The table below lists the substitution energy, maximum gap near the Fermi level, distance to the site's neighbours and maximum atomic spin moment I have calculated so far for 11 zinc-doped crystals, using PBEsol in VASP 6.6.1.

```
crystal    crystal structure                             defect  substitution energy (eV)  max. gap near the Fermi level (eV)  mean distance to neighbours (Å)  max. spin moment of an atom (μB)
BN                         –  Zn-doped, sheet, cell of 32 atoms                      6.50                                3.65                             1.83                             0.150
Sr2NiWO6                I4/m         Zn-doped, cell of 40 atoms                     -1.45                                0.78                             2.06                             1.568
GaIn3O6                   R3         Zn-doped, cell of 40 atoms                      2.50                                1.30                             2.14                             0.099
Al2CdS4                  I-4         Zn-doped, cell of 35 atoms                      2.60                                2.63                             2.31                             0.091
VCu3Se4                P-43m         Zn-doped, cell of 32 atoms                      0.27                                0.57                             2.43                             0.531
LiNbO3                   R3c         Zn-doped, cell of 40 atoms                     10.98                                2.84                             2.02                             0.502
Ba2CuClO2               R-3m         Zn-doped, cell of 24 atoms                      0.90                                1.77                             1.82                             0.085
Li3SbS3                  R-3         Zn-doped, cell of 28 atoms                      0.22                                1.89                             2.52                             0.131
P                          –  Zn-doped, sheet, cell of 32 atoms                      1.27                                1.30                             2.28                             0.076
AlGaO3                   R3c         Zn-doped, cell of 40 atoms                      3.06                                3.68                             2.07                             0.108
MgGa2O4                 Imma         Zn-doped, cell of 28 atoms                      2.96                                2.30                             2.06                             0.140
```

I looked for a trend between maximum atomic spin moment and maximum gap near the Fermi level but found none that is clear in these data. Of the crystals in the table, Zn-doped Sr2NiWO6 has the largest maximum atomic spin moment (1.568 μB) and Zn-doped P the smallest maximum atomic spin moment (0.076 μB).

I treat the defects as neutral, with energies for atoms exchanged with the pure elements.